Table of density and band gap for crystals of space group P-1 that contain fluorine

This entry holds the density and band gap of 7 crystals of space group P-1 that contain fluorine, as calculated with r2SCAN in VASP 6.6.1.

| crystal | density (g/cm³) | band gap (eV) |
|---|---|---|
| Mg4Zn2CoNiF16 | 4.055 | 2.0 |
| MgZn2CoF8 | 4.453 | 2.0 |
| AlAgPt2F12 | 5.978 | 1.6 |
| Mg2ZnCoF8 | 4.033 | 1.9 |
| AlAuPt2F12 | 6.657 | 1.1 |
| Mg2ZnNiF8 | 4.076 | 3.4 |
| AlCuPt2F12 | 6.010 | 0.8 |

There is a tendency for the density to go down as the band gap goes up, with some exceptions. The tendency does not hold for Mg2ZnNiF8 and Mg2ZnCoF8. Although Mg2ZnNiF8 has the larger band gap, 3.4 eV compared with 1.9 eV, its density of 4.076 g/cm³ is higher than the 4.033 g/cm³ of Mg2ZnCoF8. The series AlCuPt2F12 6.010 g/cm³, AlAgPt2F12 5.978 g/cm³, AlAuPt2F12 6.657 g/cm³ shows no steady trend in the density down the group. AlAuPt2F12 has the highest density here, at 6.657 g/cm³, and Mg2ZnCoF8 the lowest, at 4.033 g/cm³.